Table of formation energy, elastic constant C12, elastic constant C13 and maximum zone-centre phonon frequency without LO shift for crystals that contain tin

Each of the 7 crystals that contain tin in the table has its formation energy, elastic constant C12, elastic constant C13 and maximum zone-centre phonon frequency without LO shift from a calculation with SevenNet-0, run in SevenNet.

```
crystal             formation energy (eV/atom)  C12 (GPa)  C13 (GPa)  max. phonon at Γ, no LO shift (cm⁻¹)
PrLuSn6 (P4/mmm)                       -0.4435       56.8      51.32                                 80.15
In2Au3SnBi3 (P3m1)                     -0.1338       48.4      49.20                                105.47
CoRuSn8 (I-4c2)                        -0.1186       63.5      50.22                                166.93
CaTi2Sn2 (P4/nmm)                      -0.1370       65.1      56.46                                264.91
V10Si3Sn3 (P-62m)                      -0.1712      161.0      84.70                                422.82
Sr2IrSnO6 (P4/mmm)                     -1.8682       94.8      84.56                                710.49
Ca2IrSnO6 (P4/mmm)                     -1.7664      145.6      88.34                                782.66
```

The elastic constant C13 and the elastic constant C12 tend to rise together: a higher elastic constant C13 usually comes with a higher elastic constant C12. Compare PrLuSn6 with CoRuSn8: a higher elastic constant C13 for PrLuSn6 (51.32 GPa against 50.22 GPa) comes with a lower elastic constant C12 (56.8 GPa against 63.5 GPa).